Computed density, volume per atom, product of resistivity and mean free path and c-axis Drude plasma energy of crystals of space group P4/mmm

For 6 crystals of space group P4/mmm, the table reports the density, volume per atom, product of resistivity and mean free path and c-axis Drude plasma energy. These are calculated values: VASP 6.6.1 was used with RPBE throughout.

```
crystal  density (g/cm³)  volume per atom (Å³)  resistivity × mean free path (×10⁻¹⁶ Ω m²)  c-axis Drude plasma energy (eV)
HfNbC2              10.2                 12.03                                      10.277                             6.42
AuPt                19.1                 17.07                                       8.354                             6.00
TiAl                 3.7                 16.59                                       9.107                             4.35
Al2RhIr             10.5                 13.83                                      19.539                             4.31
HfTiC2               8.9                 11.67                                      25.711                             3.56
ZrHfC2               9.4                 13.00                                      31.821                             3.19
```

Crystals with a higher c-axis Drude plasma energy mostly have a smaller product of resistivity and mean free path, though not in every case. Not every pair follows the trend. HfNbC2, whose c-axis Drude plasma energy is higher than that of AuPt (6.42 eV versus 6.00 eV), has a product of resistivity and mean free path of 10.277 ×10⁻¹⁶ Ω m², which is larger than the 8.354 ×10⁻¹⁶ Ω m² found for AuPt. The c-axis Drude plasma energy hardly separates TiAl (4.35 eV) from Al2RhIr (4.31 eV), whereas the product of resistivity and mean free path does: 9.107 ×10⁻¹⁶ Ω m² for TiAl and 19.539 ×10⁻¹⁶ Ω m² for Al2RhIr.